**Calculated change in volume per atom and distance to the site's neighbours of point defects in crystals that contain ruthenium**

All change in volume per atom and distance to the site's neighbours values in the following table come from GFN1-xTB calculations in tblite. The table covers 6 point defects in crystals that contain ruthenium.

| crystal | crystal structure | defect | change in volume (%) | mean distance to neighbours (Å) |
|---|---|---|---|---|
| RuO2 | P4_2/mnm | Na-doped, cell of 24 atoms | 2.108 | 2.23 |
| TiRu3O8 | Cmmm | N-doped, cell of 24 atoms | 0.356 | 1.87 |
| Ru | hcp | Ir-doped, cell of 36 atoms | 0.165 | 2.72 |
| RhRu9 | P-6m2 | 2.78% Pd | 0.407 | 2.74 |
| IrRu3O8 | R-3 | Cl-doped, cell of 24 atoms | 5.689 | 2.29 |
| Ru2O3 | C2/c | 4.17% F | 1.516 | 2.29 |

The largest distance to the site's neighbours in the table belongs to RhRu9 with 2.78% Pd (2.74 Å), the smallest to N-doped TiRu3O8 (1.87 Å). I find no clear connection between distance to the site's neighbours and change in volume per atom among these crystals.